The following 16 crystals that contain hydrogen are shown with mean nearest-neighbour distance, band gap and density. The calculations used r2SCAN+D3(BJ) and were run in VASP 6.6.1. The mean atomic mass is fixed by the formula. It is not an output of the calculations.

```
crystal    structure  mean nearest-neighbour distance (Å)  band gap (eV)  density (g/cm³)  mean atomic mass (u)
H2O           C222_1                                1.065            5.7              1.2                   6.0
H3CF          P2_1/c                                1.155            7.7              1.3                   6.8
HCl           Cmc2_1                                1.301            6.5              1.7                  18.2
H2C3S2        P2_1/c                                1.307            1.4              1.8                  14.6
H2SO4     P2_12_12_1                                1.194            7.1              2.3                  14.0
CaGeH6           R-3                                1.739            1.0              2.5                  14.8
H2Se          P4_2nm                                1.480            4.1              2.7                  27.0
HBr             I4mm                                1.426            4.8              2.9                  40.5
ZnGeH6           R-3                                1.684            0.0              3.0                  18.0
H2SeO3            P1                                1.213            4.8              3.4                  21.5
CsH        rock salt                                3.167            2.6              3.5                  67.0
HSe         P4_12_12                                1.484            2.7              3.6                  40.0
HBr         P6_3/mmc                                1.940            1.4              3.9                  40.5
LiCdH2        P4/mmm                                2.086            0.0              4.4                  30.3
MoH3F3           R3m                                1.790            2.9              4.5                  22.3
NaHf2HO5          Cm                                1.798            3.5              6.9                  51.2
```

The mean band gap is 5.3 eV for the 4 crystals that contain oxygen and 2.9 eV for the rest. A larger band gap goes with a smaller mean nearest-neighbour distance in most cases here. One exception is CsH against ZnGeH6. CsH has the larger band gap (2.6 eV against 0.0 eV), but its mean nearest-neighbour distance is larger: 3.167 Å against 1.684 Å.